# The substitution energy, maximum gap near the Fermi level, change in volume per atom and distance to the site's neighbours of yttrium-doped crystals

Listed below are 15 yttrium-doped crystals together with their substitution energy, maximum gap near the Fermi level, change in volume per atom and distance to the site's neighbours, as calculated in VASP at the PBE level.

```
crystal   crystal structure                                                                defect  substitution energy (eV)  max. gap near the Fermi level (eV)  change in volume (%)  mean distance to neighbours (Å)
HfSiC2                  R3m  Y-doped, +2.25% biaxial strain in the (0001) plane, cell of 28 atoms                      1.91                                 1.0                 0.942                            2.308
BaPt2S3            P4_12_12                                             Y-doped, cell of 24 atoms                      1.59                                 1.0                -0.108                            3.370
MgZn2O3                P3m1  Y-doped, +0.75% biaxial strain in the (0001) plane, cell of 24 atoms                     -0.50                                 1.0                 2.505                            2.132
ScSbO4                 Cmmm                                             Y-doped, cell of 24 atoms                      0.13                                 1.4                 2.922                            2.222
Al3InN4               Pm-3m                                             Y-doped, cell of 32 atoms                     -2.95                                 1.8                 1.641                            2.189
SrTiO3     cubic perovskite                                             Y-doped, cell of 40 atoms                     -0.13                                 2.0                -0.606                            2.701
HfSiO4                 Cmmm                                             Y-doped, cell of 24 atoms                      2.65                                 2.1                 2.994                            2.199
HfSnO4                 Cmmm                                             Y-doped, cell of 24 atoms                      2.75                                 2.2                 3.019                            2.235
Ca2WMoO8                I-4                                             Y-doped, cell of 24 atoms                     -0.14                                 3.4                -2.320                            2.397
ZrO2                 P2_1/c                                             Y-doped, cell of 24 atoms                      2.25                                 3.8                 2.207                            2.290
La2O3                 P-3m1                                             Y-doped, cell of 30 atoms                     -0.05                                 3.9                -1.435                            2.445
ZrHfO4                 P2_1                                             Y-doped, cell of 24 atoms                      2.25                                 3.9                 2.169                            2.287
CaCdF4               P4/mmm                                             Y-doped, cell of 24 atoms                     -5.40                                 4.0                 3.392                            2.288
Zr3HfO8               P-4m2                                             Y-doped, cell of 48 atoms                      2.18                                 4.2                 0.988                            2.256
Li6Hf2O7               C2/c                                             Y-doped, cell of 30 atoms                      3.37                                 4.3                 2.815                            2.246
```

As a general trend, a crystal with a larger change in volume per atom tends to have a smaller distance to the site's neighbours. One case running against this is Y-doped CaCdF4, whose change in volume per atom (3.392 %) exceeds that of Y-doped Al3InN4 (1.641 %) while its distance to the site's neighbours (2.288 Å) is larger than that of Y-doped Al3InN4 (2.189 Å).

A further exception is Y-doped HfSnO4, which has a larger change in volume per atom than Y-doped MgZn2O3 (3.019 % compared with 2.505 %) but a larger distance to the site's neighbours (2.235 Å compared with 2.132 Å). For the change in volume per atom, the extremes are Y-doped CaCdF4 (3.392 %) and Y-doped Ca2WMoO8 (-2.320 %), the former being the largest and the latter the smallest. Defect energies are for neutral defects, with atoms exchanged with the pure elements.